Listed here are 10 crystals that contain selenium together with their minimum direct gaps, as calculated in GPAW at the LDA level. The geometries come from an earlier relaxation with r2SCAN. No calculation is needed for the mean atomic mass, which is determined by the formula. Some of the crystals here exist only on paper, and calculations of this sort cannot show which of them can be made.

| crystal | structure | mean atomic mass (u) | minimum direct gap (eV) |
|---|---|---|---|
| Cd5Te4Se | I-4 | 115.14 | 0.35 |
| Ca2SeS | R-3m | 47.80 | 2.83 |
| Mg2PbTe2Se | Imm2 | 98.33 | 1.50 |
| LaCuSe2 | R-3m | 90.10 | 2.14 |
| MgZnSe2 | Cm | 61.91 | 1.74 |
| TiZnCu2Se4 | I-42m | 69.53 | 0.52 |
| Pb4Te3Se | P4/mmm | 161.32 | 0.38 |
| CdPbSeS | P6_3mc | 107.66 | 1.07 |
| Zn2Cd2TeSeS2 | Amm2 | 78.28 | 0.40 |
| Pb8SeS7 | P2/m | 122.56 | 0.23 |

Of the crystals listed, Ca2SeS has the largest minimum direct gap (2.83 eV) and Pb8SeS7 the smallest (0.23 eV). There is a broad tendency for the mean atomic mass to fall as the minimum direct gap rises, with some exceptions. Compare Mg2PbTe2Se and TiZnCu2Se4: the minimum direct gap is larger for Mg2PbTe2Se (1.50 eV as opposed to 0.52 eV), yet the mean atomic mass of Mg2PbTe2Se is higher, at 98.33 u against 69.53 u.